## Minimum direct gaps of crystals of space group P3m1

For this exercise I calculated the minimum direct gaps of 9 crystals of space group P3m1 with PBEsol0, running the unnamed code, and collected the results in the table below. Before these calculations, I relaxed the crystal structures with a different method, PBEsol. Only the mean atomic mass is not a calculated result here. The formula determines it.

```
crystal	mean atomic mass (u)	minimum direct gap (eV)
Mg2SeS	39.91	4.421
Ga2AsP	61.34	2.509
In2AsP	83.88	1.331
Ti2SiPbO8	38.25	3.977
Zn2SeS	60.45	3.259
Cd2SeS	83.96	2.248
Al2AsP	39.96	3.564
Pb2SeS	131.36	2.056
ZnCdO2	52.45	2.081
```

- In most cases, the crystals whose minimum direct gap is larger are those whose mean atomic mass is lower.
- There are exceptions, such as Ga2AsP and ZnCdO2: Ga2AsP has the larger minimum direct gap (2.509 eV against 2.081 eV), yet its mean atomic mass is higher (61.34 u against 52.45 u).
- Compare Pb2SeS and ZnCdO2: almost equal in minimum direct gap, at 2.056 eV and 2.081 eV, yet far apart in mean atomic mass, at 131.36 u and 52.45 u.
- No crystal in the table has a minimum direct gap above that of Mg2SeS (4.421 eV) or below that of In2AsP (1.331 eV).